**Computed density, formation energy and lattice parameter a across crystals of space group P31m that contain nitrogen**

The calculations used PET-OMat-S in UPET and cover 7 crystals of space group P31m that contain nitrogen. For each, the table gives the density, formation energy and lattice parameter a.

| crystal | density (g/cm³) | formation energy (eV/atom) | a (Å) |
|---|---|---|---|
| AlB5N6 | 3.4 | -1.143 | 4.6158 |
| Ta4CN | 15.1 | -0.776 | 5.3683 |
| Sc2Al3InN6 | 4.0 | -1.187 | 5.7342 |
| Sc2Ga3InN6 | 5.1 | -0.750 | 5.8365 |
| Ga3InBi2N6 | 7.5 | 0.174 | 5.8747 |
| ScAl2In3N6 | 5.3 | -0.682 | 5.9138 |
| Al2GaIn9N12 | 6.2 | -0.186 | 6.0135 |

A larger lattice parameter a generally goes with a higher formation energy, although not in every case. Sc2Al3InN6 and AlB5N6 run against this tendency. Sc2Al3InN6 has the larger lattice parameter a of the two (5.7342 Å against 4.6158 Å), yet its formation energy is lower (-1.187 eV/atom against -1.143 eV/atom). Al2GaIn9N12 shows the largest lattice parameter a, 6.0135 Å. At the other end, AlB5N6 has the smallest lattice parameter a, 4.6158 Å. A similar lattice parameter a does not guarantee a similar formation energy. Sc2Ga3InN6 and Ga3InBi2N6 have a lattice parameter a of 5.8365 Å and 5.8747 Å but a formation energy of -0.750 eV/atom and 0.174 eV/atom. Separating the 3 crystals that contain gallium from the rest gives mean lattice parameter a values of 5.9082 Å and 5.4080 Å, respectively.